This table collects our PBEsol results for the electron affinity and minimum direct gap of 13 films that contain tellurium. We run all calculations in CP2K 2026.2. All structures have already been relaxed with r2SCAN, and we use them as they are.

```json
[
  {"crystal": "Ge2Sb2Te5(010)", "crystal structure": "Cm", "film": "12.0 Å", "electron affinity (eV)": 4.15, "minimum direct gap (eV)": 0.592},
  {"crystal": "ZnCd2Hg3Te3S3(010)", "crystal structure": "Cm", "film": "13.0 Å", "electron affinity (eV)": 4.70, "minimum direct gap (eV)": 0.517},
  {"crystal": "HfTe2(001)", "crystal structure": "Fd-3m", "film": "5.6 Å", "electron affinity (eV)": 4.63, "minimum direct gap (eV)": 0.735},
  {"crystal": "SnPbTeSe(11-20)", "crystal structure": "R3m", "film": "8.8 Å", "electron affinity (eV)": 3.77, "minimum direct gap (eV)": 0.944},
  {"crystal": "Bi2TeO2(101)", "crystal structure": "I4/mmm", "film": "11.4 Å", "electron affinity (eV)": 3.44, "minimum direct gap (eV)": 0.771},
  {"crystal": "CdPb4Te5(110)", "crystal structure": "I4/m", "film": "14.2 Å", "electron affinity (eV)": 3.87, "minimum direct gap (eV)": 0.841},
  {"crystal": "MgCdTe2(11-20)", "crystal structure": "R3m", "film": "4.6 Å", "electron affinity (eV)": 3.23, "minimum direct gap (eV)": 2.501},
  {"crystal": "BaTeO3(001)", "crystal structure": "P2_1/m", "film": "13.5 Å", "electron affinity (eV)": 2.48, "minimum direct gap (eV)": 2.740},
  {"crystal": "Pb6Te5Se(10-10)", "crystal structure": "P-3m1", "film": "7.8 Å", "electron affinity (eV)": 4.15, "minimum direct gap (eV)": 0.633},
  {"crystal": "CdTe(10-10)", "crystal structure": "wurtzite", "film": "11.9 Å", "electron affinity (eV)": 4.07, "minimum direct gap (eV)": 1.204},
  {"crystal": "Zn3TeSeS(100)", "crystal structure": "Imm2", "film": "8.1 Å", "electron affinity (eV)": 3.81, "minimum direct gap (eV)": 1.444},
  {"crystal": "MgZnTe2(11-20)", "crystal structure": "P3m1", "film": "8.8 Å", "electron affinity (eV)": 3.38, "minimum direct gap (eV)": 2.219},
  {"crystal": "BaMo3Te3(0001)", "crystal structure": "P6_3/m", "film": "4.6 Å", "electron affinity (eV)": 3.82, "minimum direct gap (eV)": 0.888}
]
```

ZnCd2Hg3Te3S3(010) has the largest electron affinity in the table, 4.70 eV, and BaTeO3(001) has the smallest electron affinity, 2.48 eV. The electron affinity tends to fall as the minimum direct gap rises: where the minimum direct gap is larger, the electron affinity is mostly smaller. CdTe(10-10) and Bi2TeO2(101) go against this tendency. The minimum direct gap of CdTe(10-10) is larger (1.204 eV against 0.771 eV), yet its electron affinity is larger (4.07 eV against 3.44 eV).